Ionisation energy, minimum direct gap and electron affinity of films with (10-10) faces

The table lists the ionisation energy, minimum direct gap and electron affinity of 15 films with (10-10) faces, calculated with PBE in CP2K. The crystal structures had been relaxed with PBEsol beforehand.

\begin{tabular}{lrrrrr}
\hline
crystal & crystal structure & film & ionisation energy (eV) & minimum direct gap (eV) & electron affinity (eV) \\
\hline
Cs3RbI2Br2(10-10) & R-3m & 4.5 Å & 2.9 & 0.462 & 2.5 \\
Li3P(10-10) & P6\_3/mmc & 7.3 Å & 3.9 & 0.485 & 3.4 \\
Sc2InN3(10-10) & P-3m1 & 5.6 Å & 3.9 & 0.523 & 3.5 \\
BaNaP(10-10) & P-62m & 20.4 Å & 2.3 & 0.581 & 1.7 \\
ZnO(10-10) & wurtzite & 11.2 Å & 5.8 & 0.952 & 4.9 \\
AlInO3(10-10) & P6\_3/mmc & 5.6 Å & 6.1 & 1.574 & 4.6 \\
AlGa2N3(10-10) & – & 8 Å, Al at the surface & 5.4 & 1.891 & 3.6 \\
Sc2AlGa3N6(10-10) & P31m & 9.9 Å & 4.2 & 2.050 & 2.1 \\
Sc2Al3InN6(10-10) & P31m & 9.8 Å & 4.3 & 2.137 & 2.2 \\
MgO(10-10) & wurtzite & 5.7 Å & 5.4 & 2.942 & 2.6 \\
SiC(10-10) & wurtzite & 8.0 Å, H-capped & 5.0 & 3.297 & 1.9 \\
CsRbCl2(10-10) & P-3m1 & 4.0 Å & 6.0 & 4.447 & 1.5 \\
BN(10-10) & wurtzite & 11.0 Å & 6.5 & 4.642 & 2.7 \\
LiBr(10-10) & wurtzite & 10.7 Å & 7.1 & 4.928 & 2.2 \\
LuF3(10-10) & P-3m1 & 6.7 Å & 8.9 & 6.843 & 2.0 \\
\hline
\end{tabular}

The minimum direct gap ranges from 0.462 eV for Cs3RbI2Br2(10-10) to 6.843 eV for LuF3(10-10). Crystals with a larger minimum direct gap mostly have a higher ionisation energy as well. SiC(10-10) and AlInO3(10-10) run against this tendency. SiC(10-10) has the larger minimum direct gap, 3.297 eV against 1.574 eV, but its ionisation energy, 5.0 eV, is lower than the 6.1 eV of AlInO3(10-10).